Here we turn to 8 crystals of space group Cmc2_1. Their volume per atom and density, as calculated with PET-MAD-S 1.6+D3(BJ) in UPET, are listed in the table that follows. The mean atomic mass in the table is not a result of the calculations but follows directly from the formula.

```
crystal    volume per atom (Å³)  mean atomic mass (u)  density (g/cm³)
Na2GeO3                  13.472                  27.8             3.42
HBr                      22.460                  40.5             2.99
LaTaO4                   13.478                  64.0             7.88
Cu2SiS3                  17.159                  41.9             4.05
ScHO2                    10.374                  19.5             3.12
ClF3                     14.538                  23.1             2.64
Al3GaP2N2                14.753                  30.1             3.39
ZnCd2Te3                 32.157                 112.2             5.79
```

- In most cases, a crystal with a larger volume per atom also has a higher mean atomic mass, though this should be read as a tendency rather than a strict rule.
- HBr is one case that doesn't fit. Its volume per atom of 22.460 Å³ is larger than the 13.478 Å³ of LaTaO4. Its mean atomic mass of 40.5 u is lower than the 64.0 u of LaTaO4.
- For the 3 crystals that contain oxygen, the mean volume per atom is 12.441 Å³, and for all the others it is 20.213 Å³.
- The volume per atom is largest for ZnCd2Te3, where it reaches 32.157 Å³, and smallest for ScHO2, where it comes to 10.374 Å³.